Calculated band gap and mean nearest-neighbour distance for a set of crystals that contain magnesium

The following table reports calculated values of the band gap and mean nearest-neighbour distance for 9 crystals that contain magnesium, obtained at the r2SCAN level in VASP 6.6.1.

| crystal | structure | band gap (eV) | mean nearest-neighbour distance (Å) |
|---|---|---|---|
| CsMgI3 | P6_3/mmc | 3.719 | 3.170 |
| Li3MgAl4 | P-4m2 | 0.000 | 2.784 |
| MgAuPd2 | P4_2/mmc | 0.000 | 2.719 |
| Mg2ZnCdSe4 | C2/m | 0.993 | 2.718 |
| MgCd2Te2Se | Cm | 1.543 | 2.679 |
| MgGeAs2 | R-3m | 0.000 | 2.677 |
| Mg6SbAs3 | Cm | 1.135 | 2.669 |
| MgZn2TeSe2 | P3m1 | 0.998 | 2.522 |
| Lu2MgTiO6 | P4/mmm | 2.548 | 2.018 |

The largest mean nearest-neighbour distance in the set belongs to CsMgI3 (3.170 Å), and the smallest to Lu2MgTiO6 (2.018 Å). No consistent connection between the band gap and the mean nearest-neighbour distance emerges from these data.